### Computed defect formation energy and outward shift of the neighbours for a set of point defects in crystals that contain niobium

Each of the 8 point defects in crystals that contain niobium in this table has its defect formation energy and outward shift of the neighbours from a PBEsol calculation run in VASP.

| crystal | crystal structure | defect | defect formation energy (eV) | mean outward shift of neighbours (Å) |
|---|---|---|---|---|
| K3TaNb2O9 | Amm2 | Nb vacancy, cell of 29 atoms | 14.267 | -0.15 |
| ZrNbO4 | P-4m2 | O vacancy (10-fold site), cell of 23 atoms | 5.020 | -0.07 |
| Nb2MoSi6 | C222 | Mo vacancy, cell of 35 atoms | 3.644 | -0.06 |
| Nb3Au | Pm-3n | Nb vacancy, cell of 31 atoms | 1.960 | -0.02 |
| TaNbCN | P6_3mc | C-on-N antisite, −0.8% biaxial strain in the (0001) plane, cell of 32 atoms | 1.367 | -0.01 |
| Ba3HfNb2O9 | P4/mmm | Ba vacancy (site 2 of 2), cell of 29 atoms | 3.311 | 0.03 |
| ZrHfNbN3 | I4mm | Nb vacancy, cell of 29 atoms | 0.769 | 0.05 |
| ZrHfNb2O8 | Pmm2 | Nb vacancy, cell of 23 atoms | 2.854 | 0.24 |

At the top stands the Nb vacancy in K3TaNb2O9, whose defect formation energy of 14.267 eV is the highest in the table. At the other end lies the Nb vacancy in ZrHfNbN3, at 0.769 eV. A higher defect formation energy generally goes with a smaller outward shift of the neighbours here, although individual crystals may not follow it.

The Ba vacancy in Ba3HfNb2O9 and the Nb vacancy in Nb3Au do not fit the pattern. The defect formation energy of the Ba vacancy in Ba3HfNb2O9, 3.311 eV, is higher than that of the Nb vacancy in Nb3Au, 1.960 eV, but its outward shift of the neighbours is larger: 0.03 Å versus -0.02 Å. The 4 crystals that contain oxygen have a mean defect formation energy of 6.363 eV, against 1.935 eV for the rest.